Using VASP 6.6.1 with PBE+D3(BJ), band gap and mean nearest-neighbour distance were computed for 12 crystals of space group P-4m2, and these values make up the table below. Keep in mind that the mean atomic mass follows from the formula alone.

```
crystal  mean atomic mass (u)  band gap (eV)  mean nearest-neighbour distance (Å)
YCuTe2                    102          0.000                                2.886
GaInSb2                   107          0.000                                2.716
CuHgI4                    129          0.000                                2.692
Cd2TeS                     96          0.526                                2.631
GaSbAs2                    85          0.000                                2.558
GaInAs2                    84          0.000                                2.522
GaInP2                     62          0.954                                2.421
LiGaS2                     35          1.476                                2.346
HfSO                       76          1.729                                2.184
TiSO                       32          0.941                                2.056
GaInN2                     53          0.273                                2.025
AlB3N4                     14          3.299                                1.623
```

If the rows are compared pairwise, the one with the larger band gap usually has the lower mean atomic mass. Compare HfSO with TiSO. With 1.729 eV against 0.941 eV, HfSO has the larger band gap, and still its mean atomic mass is higher: 76 u against 32 u. Likewise, compare Cd2TeS with GaInAs2. The band gap of Cd2TeS is larger (0.526 eV versus 0.000 eV), and still its mean atomic mass of 96 u is higher than that of GaInAs2, which is 84 u.